This table gives calculated density and formation energy for 7 crystals that contain oxygen. The method is MACE-MPA-0, and the calculations were done in MACE. Unlike the other columns, the mean atomic mass needs no calculation. The formula fixes it.

| crystal | structure | mean atomic mass (u) | density (g/cm³) | formation energy (eV/atom) |
|---|---|---|---|---|
| CaO2 | fluorite | 24.03 | 2.83 | -1.6552 |
| Si2SnO6 | C2/c | 30.10 | 3.96 | -2.5331 |
| Y2O3 | P-42_1c | 45.16 | 4.06 | -3.4965 |
| Cu4SeO | P-43m | 58.19 | 5.45 | -0.1817 |
| MgTa2SiO8 | P2 | 45.19 | 7.19 | -2.9305 |
| Lu2TaNbO8 | I-4m2 | 62.65 | 7.24 | -3.2718 |
| GdInCuO4 | I4mm | 57.09 | 7.59 | -1.9775 |

The density ranges from 2.83 g/cm³ for CaO2 to 7.59 g/cm³ for GdInCuO4. In most pairs of crystals, the one with the higher mean atomic mass also has the higher density. Not every crystal fits. Cu4SeO has the higher mean atomic mass (58.19 u, against 45.19 u for MgTa2SiO8) but the lower density (5.45 g/cm³, against 7.19 g/cm³). The lower density of Cu4SeO comes from the space its atoms occupy. They need 17.7 Å³ each, compared with 10.4 Å³ for MgTa2SiO8, and this outweighs their greater mass. With 58.19 u and 57.09 u, Cu4SeO and GdInCuO4 have almost equal mean atomic masses. Their densities, 5.45 g/cm³ and 7.59 g/cm³, are clearly apart.